Using PBE as implemented in Quantum ESPRESSO, the mean nearest-neighbour distance, formation energy, density and band gap of 20 crystals of space group I4/mcm were calculated. The results are shown below.

| crystal | mean nearest-neighbour distance (Å) | formation energy (eV/atom) | density (g/cm³) | band gap (eV) |
|---|---|---|---|---|
| W2Si | 2.5281 | −0.1398 | 14.9 | 0.0 |
| LuAlO3 | 1.9491 | −3.2452 | 8.4 | 4.2 |
| In2Ni | 2.7508 | −0.1117 | 8.4 | 0.0 |
| PbTiO3 | 2.1313 | −2.2867 | 8.1 | 1.6 |
| TlS | 2.8415 | −0.0871 | 7.6 | 0.0 |
| LuYO3 | 2.1738 | −3.2745 | 7.6 | 2.6 |
| ZnPbSe2 | 2.7107 | −0.4794 | 7.4 | 0.0 |
| Zr2Ni | 2.7140 | −0.3347 | 7.2 | 0.0 |
| LuScO3 | 2.1377 | −2.9586 | 6.8 | 1.5 |
| MgPbSe2 | 2.7931 | −0.7679 | 6.5 | 0.2 |
| LaTiO3 | 2.1102 | −3.1921 | 6.3 | 0.0 |
| Ba3GeO5 | 2.2088 | −2.4732 | 5.8 | 2.8 |
| NaAuF4 | 2.0560 | −1.7220 | 5.5 | 2.1 |
| CaRuO3 | 2.0747 | −1.7643 | 5.4 | 0.0 |
| YAlO3 | 1.9767 | −3.2545 | 5.3 | 3.7 |
| MgSnO3 | 2.0961 | −1.6675 | 5.2 | 1.4 |
| CsPbBr3 | 3.1779 | −1.4143 | 4.6 | 1.9 |
| KSn2Br5 | 2.9335 | −1.1297 | 4.2 | 2.4 |
| CaTiO3 | 2.0574 | −3.1365 | 3.9 | 2.3 |
| MgTiO3 | 1.9986 | −2.7015 | 3.7 | 2.2 |

- The mean nearest-neighbour distance is largest for CsPbBr3 and smallest for LuAlO3, with values of 3.1779 Å and 1.9491 Å.
- In general, the formation energy tends to be higher where the mean nearest-neighbour distance is larger, though not in every case.
- Not every pair follows the pattern. For LuYO3 and NaAuF4, the mean nearest-neighbour distances are 2.1738 Å and 2.0560 Å, so LuYO3 has the larger mean nearest-neighbour distance, yet the formation energies are −3.2745 eV/atom and −1.7220 eV/atom, and the formation energy of LuYO3 is the lower one.
- CaRuO3 and CaTiO3 have nearly the same mean nearest-neighbour distance, 2.0747 Å and 2.0574 Å, but clearly different formation energies, −1.7643 eV/atom and −3.1365 eV/atom.

Measured band gaps are usually larger than those obtained with PBE. Volumes from PBE tend to be a little larger than measured, which makes the densities slightly too low.